Density and volume per atom across crystals of space group P6_3/mmc

Table of density and volume per atom for 14 crystals of space group P6_3/mmc. The calculations were done in VASP 6.6.1 with BLYP+D3(BJ). The mean atomic mass is not a calculated result. It follows directly from the formula.

```
crystal  density (g/cm³)  mean atomic mass (u)  volume per atom (Å³)
C                   3.50                    12                  5.69
BN                  2.38                    12                  8.65
MgO                 3.10                    20                 10.80
Mg                  1.96                    24                 20.62
Al                  2.88                    27                 15.55
SrO                 4.24                    52                 20.30
MoS2                5.13                    53                 17.28
Fe2Ge               8.52                    61                 11.98
Cu                  9.44                    64                 11.18
Ge                  5.12                    73                 23.56
Rb                  1.69                    85                 84.01
ScTe                5.90                    86                 24.28
Rh                 12.32                   103                 13.87
MoTe2               7.94                   117                 24.47
```

The volume per atom of Rb is largest in the table at 84.01 Å³, while that of C is smallest at 5.69 Å³. Roughly speaking, volume per atom follows mean atomic mass: a higher mean atomic mass mostly goes with a larger volume per atom.

Compare Cu with Mg: mean atomic mass is 64 u and 24 u, volume per atom is 11.18 Å³ and 20.62 Å³. So Cu has the higher mean atomic mass but the smaller volume per atom. With mean atomic mass values of 85 u and 86 u, Rb and ScTe are almost level, yet their volumes per atom differ clearly (84.01 Å³ against 24.28 Å³).